### Crystals that contain gallium: volumes per atom

The table lists the volumes per atom of 8 crystals that contain gallium, calculated with PBEsol in VASP 6.6.1. Unlike the other columns, the mean atomic mass comes from the formula alone.

```
crystal	structure	mean atomic mass (u)	volume per atom (Å³)
Na3Ga	ReO3 type	34.7	47.0
GaN	CsCl type	41.9	9.8
GaO	P6_3/mmc	42.9	13.1
Ga2SbP3	P1	59.0	20.2
GaAlAs2	Pc	61.6	22.8
AlGaInBAs4	P1	65.3	21.6
GaAs	CsCl type	72.3	18.1
GaIr3Si2	P6/mmm	117.1	15.8
```

Sorting by mean atomic mass does not bring the volume per atom into any clear order. The largest volume per atom belongs to Na3Ga and the smallest volume per atom to GaN.